For 17 point defects in crystals that contain oxygen I calculated the gap between filled and empty levels and distance to the site's neighbours with HSE06, using the unnamed plane-wave code, and collected the results in the table below.

| crystal | crystal structure | defect | gap between filled and empty levels (eV) | mean distance to neighbours (Å) |
|---|---|---|---|---|
| Sc2Ge2O7 | C2/m | Sn-doped, cell of 33 atoms | 5.89 | 1.93 |
| SnO2 | Pa-3 | Mn-doped, cell of 48 atoms | 2.92 | 1.95 |
| ScTaO4 | P2/c | 12.5% Ir | 1.72 | 1.96 |
| NbGaO4 | P2/c | Ta-doped, cell of 48 atoms | 4.78 | 1.99 |
| LaBi2IO4 | P4/mmm | Mg-doped, cell of 32 atoms | 0.00 | 2.07 |
| Ag2O3 | Fdd2 | 8.33% In | 1.76 | 2.14 |
| Li2O | Pnma | Ni-doped, cell of 48 atoms | 4.24 | 2.17 |
| In2O3 | R-3c | Te-doped, cell of 40 atoms | 0.00 | 2.18 |
| SiO2 | C2/c | Se-doped, cell of 24 atoms | 5.24 | 2.19 |
| LuVO4 | I4_1/a | 6.25% Se | 2.28 | 2.25 |
| InBiO3 | R3c | Tl-doped, cell of 40 atoms | 3.85 | 2.27 |
| BiSeO | I4/mmm | As-doped, cell of 30 atoms | 0.00 | 2.31 |
| Ca2Ga2O5 | Ima2 | P-doped, cell of 36 atoms | 1.81 | 2.34 |
| NbInO4 | P2/c | S-doped, cell of 24 atoms | 3.86 | 2.38 |
| BaTiO3 | Amm2 | As-doped, cell of 40 atoms | 1.06 | 2.39 |
| SrZrO3 | Pnma | Se-doped, cell of 40 atoms | 4.23 | 2.50 |
| Y2O3 | Ia-3 | P-doped, cell of 40 atoms | 1.91 | 2.56 |

Among the 3 crystals that contain bismuth, the mean gap between filled and empty levels is 1.28 eV. The remaining crystals give 2.98 eV. In this table I can't see any clear relation between gap between filled and empty levels and distance to the site's neighbours.